Table of density of states near the Fermi level and maximum atomic spin moment for films with (001) faces

Calculated density of states near the Fermi level and maximum atomic spin moment are given for 12 films with (001) faces. The calculations used PBE and were run in SIESTA.

| crystal | crystal structure | film | DOS within 0.2 eV of the Fermi level (states/eV per atom) | max. spin moment of an atom (μB) |
|---|---|---|---|---|
| CrTe(001) | rock salt | 11.4 Å | 0.512 | 4.23 |
| MnP(001) | Pnma | 8.8 Å | 0.616 | 2.55 |
| Fe2Co(001) | Fmmm | 18.1 Å | 0.690 | 2.76 |
| Fe4B3(001) | C2/c | 7.5 Å | 0.704 | 2.42 |
| CoCu2(001) | I4/mmm | 5.5 Å | 0.885 | 1.68 |
| FeNi(001) | P2/m | 14.4 Å | 0.890 | 2.91 |
| Fe3RuSi4(001) | – | 9 Å, Ru at the surface | 0.896 | 1.00 |
| CoNiH2(001) | – | 7 Å, Co at the surface | 0.910 | 1.41 |
| Co2Cu(001) | P2/m | 6.2 Å | 0.998 | 1.75 |
| TiAu2(001) | I4/mmm | 4.2 Å | 1.037 | 1.19 |
| Co(001) | fcc | 3.5 Å | 1.202 | 1.79 |
| Ni(001) | fcc | 8.8 Å | 1.737 | 0.74 |

A higher density of states near the Fermi level mostly goes with a smaller maximum atomic spin moment in this set. A counterexample is Co(001) against Fe3RuSi4(001): its density of states near the Fermi level is higher (1.202 states/eV per atom against 0.896 states/eV per atom), but its maximum atomic spin moment of 1.79 μB is larger than the 1.00 μB of Fe3RuSi4(001). The largest maximum atomic spin moment in the table belongs to CrTe(001) (4.23 μB), the smallest to Ni(001) (0.74 μB).